## A table of effective electron mass and minimum direct gap for crystals that contain arsenic

We begin with a table of 12 crystals that contain arsenic and their effective electron mass and minimum direct gap. The values come from calculations with PBE, carried out in the unnamed plane-wave code. We should keep in mind that the mean atomic mass is taken from the formula. It is not a calculated result.

```
crystal                electron mass (mₑ)  minimum direct gap (eV)  mean atomic mass (u)
Ga5InAs3P3 (P31m)                   0.053                    0.364                  65.1
Rb2Li2AsBr (R3m)                    0.244                    0.457                  56.6
Mg4Cu4AsP3 (P-43m)                  0.073                    0.501                  43.3
GaAgAsCl (I2_12_12_1)               0.100                    0.690                  72.0
GaAlAs2 (Cm)                        0.072                    0.835                  61.6
Ba2Al4AsP3 (P2_1)                   0.514                    1.131                  55.0
LiGaAsCl (I2_12_12_1)               0.528                    1.195                  46.8
Mg4As2O9 (P-3)                      0.365                    1.502                  26.1
Al3As2P (P3m1)                      0.332                    2.029                  43.6
Sr3BAsO3 (P6_3/mmc)                 0.255                    2.107                  49.6
NbAsO4 (Pnna)                       1.083                    2.848                  38.6
BAs (zinc blende)                   0.296                    3.256                  42.9
```

The minimum direct gap of BAs, 3.256 eV, is the largest in the table, while that of Ga5InAs3P3, 0.364 eV, is the smallest. If we compare the mean atomic mass with the minimum direct gap, we see a general tendency for a higher mean atomic mass to come with a smaller minimum direct gap. Ba2Al4AsP3 and Mg4Cu4AsP3 are one example that goes against this tendency. Ba2Al4AsP3 has the higher mean atomic mass (55.0 u against 43.3 u), but its minimum direct gap is larger: 1.131 eV against 0.501 eV.